Bulk modulus, volume per atom and shear modulus of crystals of space group P4/mmm: calculated values

We calculated the bulk modulus, volume per atom and shear modulus of 8 crystals of space group P4/mmm with SevenNet-l3i5, running SevenNet, and the values are set out in the table below.

```
crystal	bulk modulus (GPa)	volume per atom (Å³)	shear modulus (GPa)
Ti2CN	260.32	9.961	161
ZrHfC2	232.71	12.875	161
Ti2MnFe	226.70	13.084	52
TaCo2Rh	217.55	13.089	59
V3Mo	189.06	14.118	43
SrZrAl2O6	188.16	10.320	113
Mg2ZnCdO4	158.01	11.050	68
NaInO	37.17	16.515	35
```

The shear modulus and the volume per atom largely ran against each other: a higher shear modulus usually came with a smaller volume per atom. One exception was ZrHfC2: its shear modulus was higher than that of SrZrAl2O6 (161 GPa against 113 GPa), yet its volume per atom, 12.875 Å³, was larger than the 10.320 Å³ of SrZrAl2O6.